A table of computed density of states near the Fermi level and formation energy for crystals of space group I4/mmm

We calculated the density of states near the Fermi level and formation energy of 11 crystals of space group I4/mmm with PBEsol. The runs were done in the unnamed code. The table below collects the results.

```
crystal	DOS within 0.2 eV of the Fermi level (states/eV per atom)	formation energy (eV/atom)
ThCo2	0.914	0.14
Zn4Ni	0.406	0.14
In4Ag3	0.332	0.00
Pt5Rh3	1.746	-0.01
PaC2	0.795	-0.30
NiPdSn	0.686	-0.31
TaAl3	0.157	-0.32
GaSe	0.217	-0.40
AlNi2	0.637	-0.45
YNi2B2C	0.478	-0.56
LaPd2Ge2	0.559	-0.89
```

The density of states near the Fermi level and the formation energy show no clear relation in this table.